This table contains 8 crystals that contain strontium. Their density, mean nearest-neighbour distance and band gap were computed in GPAW 26.7.0 with rSCAN. It should be kept in mind that the mean atomic mass is given by the formula alone.

```
crystal                    density (g/cm³)  mean nearest-neighbour distance (Å)  mean atomic mass (u)  band gap (eV)
SrAl2B2O7 (R32)                      2.728                               1.5461                 22.93           5.26
SrSiO3 (cubic perovskite)            5.527                               1.9836                 32.74           3.66
SrAl2B2Se7 (R32)                     3.171                               2.1227                 59.67           2.25
SrPtAs (P6_3/mmc)                    8.320                               2.7584                119.21           0.00
SrH2 (fluorite)                      2.998                               2.5262                 29.88           1.17
SrAl2B2S7 (R32)                      2.008                               1.9912                 32.30           2.79
SrIrAs (P6_3/mmc)                    8.432                               2.7196                118.25           0.00
SrPdAs (P6_3/mmc)                    6.258                               2.7631                 89.65           0.00
```

Crystals with a larger band gap tend to have a smaller mean nearest-neighbour distance.